Below are mean nearest-neighbour distance and minimum optical phonon frequency of 12 crystals of space group Fm-3m. All values were calculated with r2SCAN in the unnamed code.

```
crystal     mean nearest-neighbour distance (Å)  min. optical phonon at Γ (cm⁻¹)
ThB12                                    1.8310                           249.75
Ti3Sn                                    2.8565                           165.56
YAl3                                     2.9508                           158.35
Ba2ZnWO6                                 2.1381                           120.27
Ca6BiSbN2                                2.6345                            81.45
YSn3                                     3.2948                            62.59
Cs2GePbI6                                3.2616                           -28.84
Cs2AlCuBr6                               2.8048                           -38.71
Ba2TaBiO6                                2.2315                          -127.15
Sr2ScRuO6                                2.1260                          -128.73
ScPb2SbO6                                2.1628                          -137.46
Sr2HfPbO6                                2.2346                          -185.35
```

The mean nearest-neighbour distance is largest for YSn3, at 3.2948 Å, and smallest for ThB12, at 1.8310 Å. Sorting by the mean nearest-neighbour distance leaves the minimum optical phonon frequency without a clear pattern. Ba2ZnWO6 and Sr2ScRuO6 match in mean nearest-neighbour distance (2.1381 Å against 2.1260 Å) but not in minimum optical phonon frequency (120.27 cm⁻¹ against -128.73 cm⁻¹). The table lists imaginary phonon frequencies as negative numbers. Any negative value shows that this form of the structure is not stable.